The values of volume per atom and formation energy shown here for 14 crystals that contain titanium come from PBEsol calculations carried out in VASP.

| crystal | structure | volume per atom (Å³) | formation energy (eV/atom) |
|---|---|---|---|
| TiCu3 | Fm-3m | 12.46 | −0.070 |
| TiCuW | P4/nmm | 14.34 | −0.131 |
| TiRu3 | I4/mmm | 13.81 | −0.151 |
| TiCoMo | Ima2 | 13.69 | −0.192 |
| TiSi5C6 | P3m1 | 10.75 | −0.202 |
| Ti3MoSi3Ge | Pmm2 | 14.50 | −0.478 |
| ZrTiVSi6 | P2 | 14.22 | −0.585 |
| TiNbAl3RhRu4 | Amm2 | 13.93 | −0.683 |
| ZrTi2MoS8 | C2/m | 18.94 | −1.192 |
| HfTiS4 | Pc | 17.90 | −1.341 |
| Ti2NbMoN4 | P4/mmm | 9.78 | −1.355 |
| Hf5TiN6 | P2/m | 11.03 | −1.966 |
| Ca3TiNiO6 | R-3c | 11.69 | −2.679 |
| Ba4Zr2HfTiO12 | I4mm | 14.00 | −3.399 |

Knowing the formation energy of a crystal in this table tells one little about its volume per atom. In this set, Ti2NbMoN4 has the smallest volume per atom, at 9.78 Å³, and ZrTi2MoS8 the largest volume per atom, at 18.94 Å³.